### Surface energy and maximum atomic spin moment of films with (110) faces

SIESTA was used to calculate surface energy and maximum atomic spin moment at the PBEsol level for 8 films with (110) faces, and the table reports the values obtained.

```json
[
  {"crystal": "HfTiCrN3(110)", "crystal structure": "I4mm", "film": "4.3 Å", "surface energy (J/m²)": 1.5, "max. spin moment of an atom (μB)": 1.813},
  {"crystal": "MnCo(110)", "crystal structure": "CsCl type", "film": "6.0 Å", "surface energy (J/m²)": 3.1, "max. spin moment of an atom (μB)": 3.340},
  {"crystal": "MnCoSn2(110)", "crystal structure": "Heusler", "film": "6.7 Å", "surface energy (J/m²)": 0.6, "max. spin moment of an atom (μB)": 3.562},
  {"crystal": "TiCo2Sn(110)", "crystal structure": "Heusler", "film": "8.5 Å", "surface energy (J/m²)": 1.9, "max. spin moment of an atom (μB)": 0.648},
  {"crystal": "NiCu(110)", "crystal structure": "P4/nmm", "film": "3.5 Å", "surface energy (J/m²)": 2.6, "max. spin moment of an atom (μB)": 0.606},
  {"crystal": "ZrCo2Sn(110)", "crystal structure": "Heusler", "film": "8.8 Å", "surface energy (J/m²)": 1.9, "max. spin moment of an atom (μB)": 0.720},
  {"crystal": "FeCoPd(110)", "crystal structure": "I4mm", "film": "5.8 Å", "surface energy (J/m²)": 2.4, "max. spin moment of an atom (μB)": 3.111},
  {"crystal": "FePt(110)", "crystal structure": "P4/mmm", "film": "5.7 Å", "surface energy (J/m²)": 2.8, "max. spin moment of an atom (μB)": 3.187}
]
```

- Of all entries, MnCo(110) has the highest surface energy, 3.1 J/m², and MnCoSn2(110) the lowest, 0.6 J/m².
- In this set of crystals, maximum atomic spin moment shows no clear dependence on surface energy.
- For the subset of 3 crystals that contain tin, the average surface energy is 1.5 J/m². The complementary subset averages 2.5 J/m².